Table of net spin moments per atom for crystals that contain nickel

The following table collects the calculated net spin moments per atom of 9 crystals that contain nickel. The calculations were carried out in FLEUR MaX-R8.1 at the LDA (VWN) level. All calculations use structures relaxed beforehand with PBEsol. No calculation enters the mean atomic mass, which is given by the formula of each crystal.

| crystal | structure | mean atomic mass (u) | net moment per atom (μB) |
|---|---|---|---|
| FeNi | P4/mmm | 57 | 1.5 |
| FeNi | Pmmn | 57 | 1.5 |
| Fe2CoNi | Imm2 | 57 | 1.5 |
| CoNi2 | CdI2 type | 59 | 1.0 |
| MnFeNi9Pd | P4mm | 62 | 0.9 |
| Co2NiCuPt2 | Pmm2 | 105 | 0.8 |
| FeNi9Pt2 | P4/mmm | 81 | 0.7 |
| YFeNi3Pt | P-6m2 | 86 | 0.6 |
| MnCoNi2 | Pmmm | 58 | 0.0 |

A mean net spin moment per atom of 1.1 μB is found for the 6 crystals that contain iron, and one of 0.6 μB for the rest. Crystals with a larger net spin moment per atom tend to have a lower mean atomic mass. A counterexample is provided by Co2NiCuPt2 and MnCoNi2. The net spin moment per atom is 0.8 μB for Co2NiCuPt2 and 0.0 μB for MnCoNi2, so that of Co2NiCuPt2 is larger. The mean atomic mass is 105 u for Co2NiCuPt2 and 58 u for MnCoNi2, so that of Co2NiCuPt2 is higher.